**Calculated minimum direct gap and elastic constant C12 of crystals that contain indium**

Listed below are the minimum direct gap and elastic constant C12 of 12 crystals that contain indium, as calculated with r2SCAN in the unnamed plane-wave code.

| crystal | minimum direct gap (eV) | C12 (GPa) |
|---|---|---|
| GaInO3 (R3c) | 2.507 | 167.29 |
| YAlInN3 (P3m1) | 2.385 | 150.01 |
| MgGaInO4 (R3m) | 2.893 | 140.58 |
| ScIn3N4 (P3m1) | 0.882 | 116.85 |
| MgGaInS4 (R3m) | 1.342 | 65.57 |
| InP (zinc blende) | 1.029 | 53.45 |
| CuInS2 (P-4m2) | 0.324 | 38.39 |
| GaInAg2Te4 (I-4) | 0.659 | 36.55 |
| ZnIn2Se4 (I-4) | 1.499 | 29.37 |
| In2AsP (P-4m2) | 0.524 | 27.73 |
| Al2GaInSb4 (P-4m2) | 0.857 | 20.53 |
| Cs2InSbBr6 (Fm-3m) | 0.260 | 4.68 |

Of all entries, GaInO3 has the highest elastic constant C12 (167.29 GPa) and Cs2InSbBr6 the lowest (4.68 GPa). On the whole, elastic constant C12 follows minimum direct gap: where the minimum direct gap is larger, the elastic constant C12 tends to be higher. Against this tendency, ZnIn2Se4 has a larger minimum direct gap than ScIn3N4 (1.499 eV against 0.882 eV) but a lower elastic constant C12 (29.37 GPa against 116.85 GPa).